# Table of net spin moment per atom and shear modulus for crystals that contain iron

Values of net spin moment per atom and shear modulus for 13 crystals that contain iron follow. They were calculated with PBEsol in VASP.

| crystal | structure | net moment per atom (μB) | shear modulus (GPa) |
|---|---|---|---|
| Mn2FeCo | Heusler | 1.74 | 106 |
| Fe3RhN | Pm-3m | 1.60 | 101 |
| Sr2HfFeO6 | Fm-3m | 0.20 | 108 |
| Fe3W | Fm-3m | 1.34 | 79 |
| MnFeNiPd | P4mm | 1.85 | 77 |
| CdFe2O4 | I4_1/amd | 0.00 | 36 |
| Fe3Pd | Cu3Au type | 2.06 | 40 |
| TaFe | CsCl type | 0.43 | 74 |
| Fe2CoNi | Pmmm | 1.77 | 76 |
| Fe2SbTe | P-6m2 | 0.57 | 71 |
| TaFe3 | Cu3Au type | 0.71 | 87 |
| FeNiSb | half-Heusler | 1.12 | 27 |
| TaFe3 | Fm-3m | 1.25 | 94 |

No clear link between shear modulus and net spin moment per atom appears in these data.